### Net spin moments per atom for a set of crystals of space group R-3m

VASP calculations at the PBE+U level gave the net spin moments per atom of 10 crystals of space group R-3m shown in the table. Values of the mean atomic mass follow from the composition and were not obtained from the calculations.

| crystal | mean atomic mass (u) | net moment per atom (μB) |
|---|---|---|
| Gd5Al9Ga6 | 72.37 | 0.35 |
| Cs4Mn3HgF12 | 56.25 | 0.25 |
| Cs4Mn3CdF12 | 51.84 | 0.25 |
| Cs4Mn3ZnF12 | 49.49 | 0.25 |
| NbCr3Ag2O8 | 42.33 | 0.64 |
| Rb2HfMn3F12 | 41.23 | 0.28 |
| MnFe3Cu4O8 | 37.79 | 0.06 |
| VFe2Ni3O8 | 33.34 | 0.21 |
| Li2V3SeO8 | 26.69 | 0.36 |
| Li3MgNi4O8 | 25.49 | 0.31 |

- Of all crystals in the table, NbCr3Ag2O8 has the largest net spin moment per atom, at 0.64 μB. MnFe3Cu4O8 has the smallest, at 0.06 μB.
- The values show no clear connection between mean atomic mass and net spin moment per atom.
- Of the crystals in the table, 5 contain manganese. Their mean net spin moment per atom is 0.22 μB, while that of the others is 0.37 μB.